# Table of bulk modulus, density and shear modulus: crystals of space group C2/m

This table holds calculated bulk modulus, density and shear modulus for 14 crystals of space group C2/m. The method was PET-OMAD-S, and the program was UPET.

<table>
<tr><th>crystal</th><th>bulk modulus (GPa)</th><th>density (g/cm³)</th><th>shear modulus (GPa)</th></tr>
<tr><td>NaLi2Y3S6</td><td>45.3</td><td>3.3</td><td>29.0</td></tr>
<tr><td>Na3LuY2S6</td><td>45.3</td><td>3.9</td><td>26.7</td></tr>
<tr><td>BaSrCd4As4</td><td>49.2</td><td>6.2</td><td>27.4</td></tr>
<tr><td>Sr3Hf3Al16</td><td>66.1</td><td>4.6</td><td>37.7</td></tr>
<tr><td>MgAl4</td><td>71.2</td><td>2.5</td><td>32.4</td></tr>
<tr><td>CaLaAg4Ge4</td><td>79.0</td><td>7.5</td><td>34.9</td></tr>
<tr><td>Cu6Ag</td><td>147.1</td><td>9.6</td><td>44.0</td></tr>
<tr><td>YSc6InN8</td><td>192.2</td><td>5.2</td><td>137.6</td></tr>
<tr><td>Sc2AlInN4</td><td>204.1</td><td>5.5</td><td>119.7</td></tr>
<tr><td>Ta2Nb4N3</td><td>242.8</td><td>10.9</td><td>109.7</td></tr>
<tr><td>Zr2HfN3</td><td>250.3</td><td>9.6</td><td>139.9</td></tr>
<tr><td>Zr2HfTi3N6</td><td>262.5</td><td>7.7</td><td>149.7</td></tr>
<tr><td>Ta6SiC5</td><td>270.5</td><td>13.7</td><td>148.5</td></tr>
<tr><td>Ta4NbC5</td><td>301.1</td><td>13.3</td><td>153.4</td></tr>
</table>

Crystals with a higher bulk modulus mostly have a higher density as well. An exception is MgAl4. Its bulk modulus, 71.2 GPa, is higher than that of Na3LuY2S6, 45.3 GPa, but its density, 2.5 g/cm³, is lower than the 3.9 g/cm³ of Na3LuY2S6. Density values of 5.2 g/cm³ for YSc6InN8 and 6.2 g/cm³ for BaSrCd4As4 give another exception: the density of YSc6InN8 is lower, although its bulk modulus is higher (192.2 GPa against 49.2 GPa). At the ends of the density range stand MgAl4, with 2.5 g/cm³, and Ta6SiC5, with 13.7 g/cm³.